**Mean nearest-neighbour distance and electron mean free path at 300 K of crystals that contain palladium**

We ran PBEsol calculations in the unnamed code on 14 crystals that contain palladium, and what you see in the table are the resulting mean nearest-neighbour distance and electron mean free path at 300 K.

| crystal | mean nearest-neighbour distance (Å) | electron mean free path at 300 K (nm) |
|---|---|---|
| AgPd (R-3m) | 2.7922 | 43 |
| CuPd (R-3m) | 2.6147 | 35 |
| AuPd (R-3m) | 2.8068 | 33 |
| InPd5 (P-62m) | 2.7632 | 15 |
| Pd6SiGe2 (P-62m) | 2.4868 | 11 |
| PdSn2 (fluorite) | 2.7903 | 11 |
| TaPd3 (P6_3/mmc) | 2.7212 | 10 |
| TiPd2 (Immm) | 2.6679 | 10 |
| TaPd (P4/nmm) | 2.6845 | 8 |
| TaPd2 (Immm) | 2.7616 | 8 |
| PdPt (R-3m) | 2.7474 | 7 |
| Pd3Pt (Cu3Au type) | 2.7451 | 7 |
| LuPd2Sn (Heusler) | 2.8659 | 4 |
| ScPd2Sn (Heusler) | 2.8115 | 3 |

For electron mean free path at 300 K and mean nearest-neighbour distance, there's no clear pattern across the table. For electron mean free path at 300 K, the two ends are AgPd at 43 nm and ScPd2Sn at 3 nm.